**Fermi velocity, degree of spin polarisation near the Fermi level and net spin moment per atom for crystals that contain platinum, as calculated**

Here we collect 10 crystals that contain platinum together with their Fermi velocity, degree of spin polarisation near the Fermi level and net spin moment per atom. Every value was calculated with LDA (VWN), using FLEUR. The crystal structures used here had been relaxed beforehand with PBEsol.

| crystal | mean Fermi velocity (×10⁵ m/s) | degree of spin polarisation (%) | net moment per atom (μB) |
|---|---|---|---|
| Al2CoPt (P4/mmm) | 4.32 | 8.26 | 0.1 |
| FeCoNiPt (Pmmm) | 3.50 | 33.38 | 1.4 |
| CoPt3 (Cu3Au type) | 3.38 | 39.66 | 0.7 |
| CoNiPt2 (Pmmm) | 3.07 | 39.61 | 0.8 |
| Mn3Pt (Cu3Au type) | 3.06 | 11.59 | 0.3 |
| MnNi2Pt (Cmmm) | 2.82 | 2.87 | 1.2 |
| Ni2Pt (CdI2 type) | 2.80 | 72.83 | 0.5 |
| CoNiPt2 (Cm) | 2.74 | 47.61 | 0.8 |
| FeNi2Pt (Pmmm) | 2.56 | 48.77 | 1.0 |
| Ni2PdPt (Cmmm) | 2.46 | 49.41 | 0.4 |

If we compare two crystals, the one with the higher Fermi velocity will in most cases have the lower degree of spin polarisation near the Fermi level. FeCoNiPt and MnNi2Pt go against this. Although FeCoNiPt has the higher Fermi velocity of the two (3.50 ×10⁵ m/s and 2.82 ×10⁵ m/s), its degree of spin polarisation near the Fermi level of 33.38 % is higher than the 2.87 % of MnNi2Pt. The Fermi velocity hardly differs between MnNi2Pt (2.82 ×10⁵ m/s) and Ni2Pt (2.80 ×10⁵ m/s). Their degrees of spin polarisation near the Fermi level, however, are quite different, 2.87 % against 72.83 %. The Fermi velocity ranges from 2.46 ×10⁵ m/s for Ni2PdPt up to 4.32 ×10⁵ m/s for Al2CoPt. The 7 crystals that contain nickel have a mean Fermi velocity of 2.85 ×10⁵ m/s, the others one of 3.59 ×10⁵ m/s.